The following table holds the substitution energy, gap between filled and empty levels and maximum atomic spin moment of 12 antimony-doped crystals. All values come from calculations with PBEsol in VASP.

| crystal | crystal structure | defect | substitution energy (eV) | gap between filled and empty levels (eV) | max. spin moment of an atom (μB) |
|---|---|---|---|---|---|
| Ba2ZrO4 | I4/mmm | Sb-doped, cell of 35 atoms | 6.91 | 0.267 | 0.254 |
| SiO2 | P1 | Sb-doped, cell of 48 atoms | 6.16 | 0.720 | 0.236 |
| RbKTiCl6 | F-43m | Sb-doped, cell of 36 atoms | 4.38 | 0.151 | 0.212 |
| MgSe | wurtzite | Sb-doped, cell of 48 atoms | 3.89 | 0.408 | 0.277 |
| Mg4Se3S | Pm | Sb-doped, cell of 32 atoms | 3.77 | 0.379 | 0.261 |
| CsMo3S3 | P6_3/m | Sb-doped, cell of 28 atoms | 3.57 | 0.101 | 0.185 |
| WTeSe | – | Sb-doped, sheet, cell of 36 atoms | 3.46 | 0.000 | 0.094 |
| CaGeN2 | I-42d | Sb-doped, cell of 32 atoms | 3.03 | 0.000 | 0.122 |
| NaS | P6_3/mmc | Sb-doped, +1% biaxial strain in the (0001) plane, cell of 32 atoms | 1.91 | 0.000 | 0.229 |
| CdTe | zinc blende | Sb-doped, cell of 32 atoms | 1.49 | 0.000 | 0.140 |
| Ga2TeS2 | I4_1md | Sb-doped, cell of 40 atoms | 1.27 | 0.593 | 0.309 |
| TiGeO3 | – | Sb-doped, sheet, cell of 30 atoms | 0.90 | 0.074 | 0.129 |

The table shows a tendency for the gap between filled and empty levels to increase with the maximum atomic spin moment. A comparison of Sb-doped NaS and Sb-doped TiGeO3 runs against this tendency. Sb-doped NaS has the larger maximum atomic spin moment of the two (0.229 μB against 0.129 μB), while its gap between filled and empty levels (0.000 eV) is smaller than that of Sb-doped TiGeO3 (0.074 eV). For the 4 crystals that contain sulfur, the mean maximum atomic spin moment is 0.246 μB, compared with 0.183 μB for the rest.

The defects are neutral, and their energies refer to atoms exchanged with the pure elements.